This memo covers 11 crystals of two elements. Their effective electron mass, effective hole mass and band gap come from PBEsol+D3(BJ) calculations run in GPAW 26.7.0 and are given in the table that follows. Structural relaxation was done separately, with r2SCAN+D3(BJ), ahead of the calculations reported here. Note for newcomers: the mean atomic mass column comes from the chemical formula, not from the calculations.

| crystal | structure | electron mass (mₑ) | hole mass (mₑ) | band gap (eV) | mean atomic mass (u) |
|---|---|---|---|---|---|
| SiBr4 | P2_1/c | 1.388 | 2.6 | 4.12 | 69.54 |
| HCl | Cmc2_1 | 0.431 | 1.6 | 5.84 | 18.23 |
| SiSe2 | Ibam | 0.682 | 1.3 | 1.65 | 62.01 |
| HBr | Cmc2_1 | 0.355 | 1.2 | 4.71 | 40.46 |
| AsI3 | R-3 | 0.683 | 1.2 | 2.09 | 113.91 |
| TeBr2 | rutile | 0.398 | 0.9 | 0.67 | 95.80 |
| PbI2 | P6_3mc | 0.318 | 0.9 | 2.17 | 153.67 |
| GaSe | C2/m | 0.275 | 0.3 | 0.69 | 74.35 |
| GaSe | P6_3mc | 0.112 | 0.2 | 0.87 | 74.35 |
| Bi2Se3 | R-3m | 0.122 | 0.2 | 0.30 | 130.97 |
| InSe | P-6m2 | 0.067 | 0.1 | 0.30 | 96.90 |

For the 5 crystals that contain selenium, the mean band gap comes to 0.76 eV. For all others it comes to 3.27 eV. Sorting by effective hole mass and by band gap gives broadly similar orders, since crystals with a larger effective hole mass tend to have a larger band gap. A counterexample: SiSe2 (effective hole mass 1.3 mₑ, band gap 1.65 eV) and PbI2 (effective hole mass 0.9 mₑ, band gap 2.17 eV). The effective hole mass of SiSe2 is larger, yet its band gap is smaller.